# Crystals that contain aluminium compared by minimum direct gaps

We calculate the minimum direct gaps of 12 crystals that contain aluminium with PW91 in VASP and collect the values in the table below. The calculations start from structures already relaxed with PBE. Unlike the other columns, the mean atomic mass follows directly from the formula.

```
crystal	structure	mean atomic mass (u)	minimum direct gap (eV)
Al2O3	C2/m	20.4	4.716
AlN	wurtzite	20.5	4.026
Al3GaO6	R3	24.7	4.683
YAlO3	cubic perovskite	32.8	3.452
YAlO3	I4/mcm	32.8	3.711
AlGa3B2P6	Cm	37.0	1.459
AlCuS2	I-42d	38.7	1.651
LaAlO3	I4/mcm	42.8	3.697
Al2GaInP4	P-4m2	45.3	1.640
AlInP2	R3m	50.9	1.177
Al3SbAs2	Imm2	58.8	1.172
GaAlAs2	Pmn2_1	61.6	0.862
```

Crystals with a larger minimum direct gap mostly have a lower mean atomic mass. LaAlO3 and AlGa3B2P6 go against this tendency: LaAlO3 has the larger minimum direct gap (3.697 eV against 1.459 eV), yet its mean atomic mass is higher (42.8 u against 37.0 u).

The 5 crystals that contain oxygen have a mean minimum direct gap of 4.052 eV, the others one of 1.712 eV. GaAlAs2 shows the smallest minimum direct gap, 0.862 eV, and Al2O3 the largest, 4.716 eV.